## Volume per atom and longitudinal speed of sound in crystals that contain indium, computed values

The table lists volume per atom and longitudinal speed of sound for 11 crystals that contain indium, all calculated at the PBEsol level with the unnamed code.

```
crystal,structure,volume per atom (Å³),longitudinal speed of sound (km/s)
In2AuSb3,Imm2,32.483,2.870
In6Sb5P,Pmm2,32.934,3.645
AlIn3Sb3As,R3m,31.466,3.783
NaInS2,Pna2_1,26.687,3.799
InCuAg2,Pmm2,16.460,3.846
AlInAs2,R3m,25.383,4.710
Al2Ga3InAs6,C222,23.572,4.942
Ga2InP3,P6_3mc,21.812,5.506
GaIn3N4,Pm,14.379,5.782
YSc2In2N5,P-1,12.364,7.190
Sc2AlIn2N5,R3m,11.159,7.640
```

The volume per atom mostly runs against the longitudinal speed of sound here, with some exceptions. Not every pair fits. Al2Ga3InAs6 has 4.942 km/s for the longitudinal speed of sound and InCuAg2 has 3.846 km/s, but the volume per atom of Al2Ga3InAs6 (23.572 Å³) is larger than that of InCuAg2 (16.460 Å³). The 3 crystals that contain nitrogen have a mean volume per atom of 12.634 Å³. The others average 26.350 Å³. The longitudinal speed of sound hardly separates AlIn3Sb3As (3.783 km/s) from InCuAg2 (3.846 km/s), yet the volume per atom does: 31.466 Å³ against 16.460 Å³.